Table of band gap, ionisation energy and electron affinity: films with (010) faces

Calculated values of band gap, ionisation energy and electron affinity are given below for 6 films with (010) faces. All calculations used BEEF-vdW and were run in VASP. The geometries used here are those obtained from an earlier relaxation with HSE06.

| crystal | crystal structure | film | band gap (eV) | ionisation energy (eV) | electron affinity (eV) |
|---|---|---|---|---|---|
| Ba2ZnAsN(010) | P2_1/m | 4.1 Å | 0.6 | 2.671 | 2.1 |
| Ba3MoO6(010) | C2/m | 6.0 Å | 2.0 | 4.576 | 2.6 |
| SnPb4TeSe4(010) | R3m | 8.7 Å | 0.9 | 4.734 | 3.8 |
| Pb2TeSe(010) | C2/m | 4.4 Å | 1.3 | 4.979 | 3.7 |
| Mg2Cd3Te3Se2(010) | Cm | 6.7 Å | 1.8 | 5.750 | 3.9 |
| BaMgF4(010) | Cmc2_1 | 14.6 Å | 6.4 | 8.227 | 1.8 |

A higher ionisation energy tends to go with a larger band gap, although not in every case. Compare Pb2TeSe(010) with Ba3MoO6(010): ionisation energy 4.979 eV against 4.576 eV, band gap 1.3 eV against 2.0 eV. Here the higher ionisation energy comes with a smaller band gap, contrary to the tendency.